**Density, elastic constant C33 and elastic constant C13 of crystals of space group R3m**

This table summarizes calculated values of density, elastic constant C33 and elastic constant C13 for 15 crystals of space group R3m. Each value comes from SevenNet-l3i5, as implemented in SevenNet 0.13.0.

```
crystal     density (g/cm³)  C33 (GPa)  C13 (GPa)
Bi3Sb5                  7.5       43.5         32
GePb2C                  7.9       55.7         34
CdPbSe2                 5.7       62.2         29
MgCd3Se2S2              4.4       78.1         33
Zn7SeS6                 4.2      122.2         42
GaCuO2                  5.5      127.7         86
AgPd2Sn                10.5      136.4         93
CaZnO2                  3.8      162.1         61
Co2Ni2Pt               11.8      233.3         76
Sc2Zn3O6                4.6      233.7         83
AlNiPtIr               14.1      262.4        158
ZrTaSiC                 8.6      275.0        135
TiAl3Ni3W               7.5      275.5         94
ZnGeN2                  5.8      295.3         76
TiMoCN                  6.9      545.0        294
```

Among these crystals, TiMoCN has the highest elastic constant C13, at 294 GPa, while CdPbSe2 has the lowest, at 29 GPa. In most cases, a crystal with a higher elastic constant C13 than another also has a higher elastic constant C33. Among the departures from this tendency is AgPd2Sn. Its elastic constant C13 of 93 GPa exceeds the 76 GPa of ZnGeN2, whereas its elastic constant C33 (136.4 GPa) is lower than the 295.3 GPa found for ZnGeN2. The comparison of GaCuO2 with Co2Ni2Pt gives a further case of this kind. With an elastic constant C13 of 86 GPa, GaCuO2 lies above Co2Ni2Pt at 76 GPa, and still its elastic constant C33 (127.7 GPa) is lower than that of Co2Ni2Pt (233.3 GPa). Averaged over the 3 crystals that contain carbon, the elastic constant C13 is 154 GPa, while the remaining crystals average 72 GPa.